# Table of volume per atom and band gap for crystals of space group P-1

The table lists the volume per atom and band gap of 12 crystals of space group P-1, calculated with PBEsol in VASP. The mean atomic mass is not a calculated result. It follows from the formula.

```
crystal	volume per atom (Å³)	band gap (eV)	mean atomic mass (u)
Na2SnSe3	26.4	1.08	66.9
RuSb4	25.2	0.00	117.6
Pd2PtSnTe4	24.0	0.00	129.6
Rb4GeO4	20.9	2.63	53.2
MnAs4	17.8	0.00	70.9
Zr7P4O8	15.8	0.46	46.9
RuP4	15.3	1.06	45.0
Zr7N4O8	12.1	2.59	43.3
SrGe2O5	12.0	2.46	39.1
Zr2SiSnO8	11.3	2.71	38.1
SiGe2SnO8	9.7	1.78	35.0
Li2VWO4	8.6	0.00	39.1
```

There is a general tendency for the mean atomic mass to increase with the volume per atom. Na2SnSe3 and Pd2PtSnTe4 go against this: Na2SnSe3 has the larger volume per atom (26.4 Å³ against 24.0 Å³), yet its mean atomic mass is lower (66.9 u against 129.6 u). For the 7 crystals that contain oxygen, the mean volume per atom is 12.9 Å³. The remaining crystals give 21.7 Å³. Calculations of this sort leave open whether all these crystals can be made. Some have so far existed only on paper.